Computed mean nearest-neighbour distance and band gap of crystals that contain oxygen

The table holds calculated mean nearest-neighbour distance and band gap. It covers 15 crystals that contain oxygen. The method is LDA, and the program is SIESTA 5.4.2. The column of mean atomic mass comes from the chemical formula alone.

```
crystal	mean nearest-neighbour distance (Å)	band gap (eV)	mean atomic mass (u)
BaO (P4/nmm)	2.55	3.254	77
BaSr3O4 (Pm-3m)	2.59	2.134	58
WO3 (Cmcm)	1.82	0.950	58
BaSrMoO4 (I4mm)	2.15	0.000	55
ZnSnO2 (P4mm)	2.05	1.287	54
SbO2 (C2/c)	2.03	1.998	51
BaTiO3 (Amm2)	2.07	1.941	47
MgCd2CoO4 (P3m1)	2.01	0.000	47
GeO2 (Fd-3m)	1.72	2.478	35
TiO (C2/m)	2.00	0.000	32
MgCuO2 (R3m)	1.93	0.000	30
TiO2 (P2_1/c)	1.91	2.107	27
Mg2Al3GaO8 (R-3m)	1.92	4.570	23
Li8PtO6 (R-3)	1.89	2.221	23
Li4VO4 (I-4)	1.81	0.000	16
```

Crystals with a higher mean atomic mass mostly have a larger mean nearest-neighbour distance as well. WO3 and BaTiO3 run against this tendency. The mean atomic mass of WO3 is higher, at 58 u against 47 u. Yet its mean nearest-neighbour distance is smaller, at 1.82 Å against 2.07 Å.

LDA tends to give band gaps below the measured values.